This table contains 6 crystals of space group I2_12_12_1 that contain antimony. Their volume per atom and lattice parameter c were computed in VASP 6.6.1 with r2SCAN.

```
crystal   volume per atom (Å³)  c (Å)
MgSiSbAs                26.629  11.29
ZnSiSbAs                24.423  11.46
CdSiSbAs                27.098  11.51
HgSiSbAs                27.236  11.58
ZnSnSbAs                28.370  12.24
CdSnBiSb                36.518  13.22
```

The smallest lattice parameter c was calculated for MgSiSbAs and the largest for CdSnBiSb, with values of 11.29 Å and 13.22 Å respectively. Where the lattice parameter c is larger, the volume per atom is mostly larger too. This tendency is not followed by ZnSiSbAs and MgSiSbAs. Although ZnSiSbAs has the larger lattice parameter c (11.46 Å, compared with 11.29 Å for MgSiSbAs), its volume per atom of 24.423 Å³ is smaller than the 26.629 Å³ of MgSiSbAs. The lattice parameter c is seen to rise at every step of the series ZnSiSbAs 11.46 Å, CdSiSbAs 11.51 Å, HgSiSbAs 11.58 Å, in which a single element is replaced by the next one down its group.